Maximum atomic spin moment and gap between filled and empty levels in a set of point defects in crystals that contain yttrium

Listed below are 11 point defects in crystals that contain yttrium together with their maximum atomic spin moment and gap between filled and empty levels, as obtained from calculations with PBEsol in Quantum ESPRESSO 7.5.

```
crystal    crystal structure                             defect  max. spin moment of an atom (μB)  gap between filled and empty levels (eV)
YScO3                    R32          N-doped, cell of 30 atoms                             0.626                                      0.47
Y2O3                    Ia-3   H interstitial, cell of 41 atoms                             0.044                                      0.40
Y2Sc2AlN5                R3m                            6.67% C                             0.351                                      0.00
LaYO3                   P3m1                           16.7% Zr                             0.077                                      0.11
Y2Ge2O7                 C2/m         Ti-doped, cell of 33 atoms                             0.662                                      0.05
YVO4                I4_1/amd         Ti-doped, cell of 36 atoms                             0.140                                      0.00
Y2Si2O7                 C2/m         Sb-doped, cell of 33 atoms                             0.205                                      0.57
YTaO4                   P2/c  Ta interstitial, cell of 25 atoms                             0.183                                      0.04
YGa3N4                  P3m1                           6.25% Ge                             0.185                                      0.00
YAlO3                    R32                            8.33% N                             0.532                                      0.49
Y2ScAlN4               P-42m        Y vacancy, cell of 31 atoms                             0.399                                      0.08
```

The 8 crystals that contain oxygen have a mean gap between filled and empty levels of 0.27 eV, compared with 0.03 eV for the remaining ones. The maximum atomic spin moment and the gap between filled and empty levels do not appear to be related in any systematic way for these crystals.